# Surface energy, density of states near the Fermi level, mean nearest-neighbour distance and maximum atomic spin moment for films that contain nickel

For 8 films that contain nickel, the table gives the surface energy, density of states near the Fermi level, mean nearest-neighbour distance and maximum atomic spin moment, as calculated with PBEsol in Quantum ESPRESSO 7.5.

| crystal | crystal structure | film | surface energy (J/m²) | DOS within 0.2 eV of the Fermi level (states/eV per atom) | mean nearest-neighbour distance (Å) | max. spin moment of an atom (μB) |
|---|---|---|---|---|---|---|
| MnNi2Sn(110) | Heusler | 8.4 Å | 1.477 | 0.6 | 2.5045 | 3.7 |
| NiCuRu(010) | Imm2 | 5.4 Å | 2.487 | 1.3 | 2.4937 | 0.7 |
| Fe2Co2NiPt(010) | Amm2 | 7.3 Å | 2.710 | 1.0 | 2.4573 | 2.9 |
| CoNi2(0001) | P-3m1 | 6.0 Å | 2.203 | 1.4 | 2.4190 | 1.8 |
| Co2NiCu2(001) | Immm | 12.4 Å | 3.221 | 1.2 | 2.4149 | 1.9 |
| FeNi3(111) | Cu3Au type | 4.0 Å | 2.387 | 1.2 | 2.3877 | 2.9 |
| MnFe2Ni3(110) | Pmmm | 4.0 Å | 2.367 | 0.8 | 2.3691 | 3.5 |
| FeNiB(010) | Ima2 | 7.5 Å | 3.216 | 0.8 | 2.0299 | 2.5 |

Density of states near the Fermi level: maximum 1.4 states/eV per atom (CoNi2(0001)), minimum 0.6 states/eV per atom (MnNi2Sn(110)). Crystals with a higher density of states near the Fermi level mostly have a smaller maximum atomic spin moment. Counterexample: Fe2Co2NiPt(010) and FeNiB(010). Density of states near the Fermi level: 1.0 states/eV per atom and 0.8 states/eV per atom. Maximum atomic spin moment: 2.9 μB and 2.5 μB. So Fe2Co2NiPt(010) has the higher density of states near the Fermi level and yet the larger maximum atomic spin moment. Of the crystals, 3 contain cobalt. Their mean density of states near the Fermi level is 1.2 states/eV per atom, against 0.9 states/eV per atom for the others.